Below are 11 crystals of space group P6_3/mmc with their Young's modulus and electron–phonon coupling constant. We computed them with PBEsol, using the unnamed plane-wave code.

| crystal | Young's modulus (GPa) | electron–phonon coupling λ |
|---|---|---|
| Ag3Pt | 124.07 | 0.11 |
| Ta2Al3Ni | 305.09 | 0.13 |
| Nb2Al3Pt | 270.76 | 0.14 |
| Au | 75.87 | 0.19 |
| Cu3Sn | 125.44 | 0.29 |
| ZrInNi2 | 157.16 | 0.31 |
| ZrNi2Sn | 186.82 | 0.34 |
| ZrAlNi2 | 177.88 | 0.44 |
| V2InN | 234.52 | 0.49 |
| V2SnC | 208.40 | 0.58 |
| LiAuGe | 64.07 | 0.74 |

Ta2Al3Ni has the highest Young's modulus, at 305.09 GPa. LiAuGe has the lowest Young's modulus, at 64.07 GPa. We see no clear link between the electron–phonon coupling constant and the Young's modulus here. For the 3 crystals that contain aluminium, the Young's modulus averages 251.24 GPa. The remaining crystals average 147.04 GPa.